## Formation energy, lattice parameter a and density of crystals of space group Pbca that contain oxygen

We used MACE 0.3.16 with MACE-MPA-0 to calculate the formation energy, lattice parameter a and density of 6 crystals of space group Pbca that contain oxygen. The table shows the values. The mean atomic mass follows directly from the formula and was not calculated.

| crystal | formation energy (eV/atom) | a (Å) | density (g/cm³) | mean atomic mass (u) |
|---|---|---|---|---|
| TaO2 | -2.720 | 4.90 | 10.89 | 70.98 |
| SnO2 | -1.770 | 5.56 | 6.38 | 50.24 |
| NbO2 | -2.558 | 5.09 | 6.11 | 41.63 |
| ZrO2 | -3.491 | 5.65 | 4.90 | 41.07 |
| GeO2 | -1.742 | 5.07 | 5.73 | 34.88 |
| TiO2 | -3.194 | 5.21 | 3.99 | 26.62 |

TaO2 has the highest density, at 10.89 g/cm³, and TiO2 the lowest, at 3.99 g/cm³. The mean atomic mass tends to be higher in crystals whose density is higher. GeO2 and ZrO2 go against this tendency. The density of GeO2 is higher (5.73 g/cm³ against 4.90 g/cm³), yet its mean atomic mass is lower (34.88 u against 41.07 u). The lower density of ZrO2 relative to GeO2 comes from the room its atoms take up. Its volume per atom is 13.914 Å³, compared with 10.104 Å³ for GeO2. This outweighs the higher mean atomic mass of ZrO2.